# Calculated maximum gap near the Fermi level and maximum atomic spin moment of point defects in crystals that contain zirconium

In VASP, with LAK, the maximum gap near the Fermi level and maximum atomic spin moment were calculated for 12 point defects in crystals that contain zirconium, and the table reports the results. Relaxation of the crystal structures had been done beforehand with r2SCAN.

```
crystal,crystal structure,defect,max. gap near the Fermi level (eV),max. spin moment of an atom (μB)
Zr3TiO8,I-42m,"Y-doped, cell of 24 atoms",3.807,0.14
Zr2HfTiO8,I-42m,"Zr vacancy, cell of 23 atoms",2.858,0.67
ZrHfTiGeO8,I-4,"Cu interstitial, cell of 25 atoms",1.325,0.81
ZrHf2GeO8,I-42m,"F interstitial, cell of 25 atoms",4.468,0.21
ZrCrO3,Pnma,8.33% N,0.874,3.63
Zr3HfO8,I-42m,16.7% Y,4.672,0.12
ZrTiPb2O6,I4mm,16.7% F,2.987,0.81
ZrSiO4,I4_1/a,"Zr vacancy, cell of 23 atoms",3.070,0.89
Zr3GeO8,I-42m,"Ta-doped, cell of 24 atoms",3.715,0.66
ZrHf2TiO8,P-42m,"Hf vacancy, cell of 23 atoms",2.976,0.55
ZrGeO4,I4_1/a,"In-doped, cell of 24 atoms",4.604,0.12
ZrHf3O8,I-42m,"V-doped, cell of 24 atoms",1.716,0.97
```

In general, a larger maximum atomic spin moment goes with a smaller maximum gap near the Fermi level in this table. An exception is the Zr vacancy in ZrSiO4 against the Zr vacancy in Zr2HfTiO8: the Zr vacancy in ZrSiO4 has the larger maximum atomic spin moment of the two (0.89 μB against 0.67 μB), yet its maximum gap near the Fermi level of 3.070 eV is larger than that of the Zr vacancy in Zr2HfTiO8 (2.858 eV). At 4.672 eV, the maximum gap near the Fermi level of Zr3HfO8 with 16.7% Y is the largest in the set. That of ZrCrO3 with 8.33% N, 0.874 eV, is the smallest.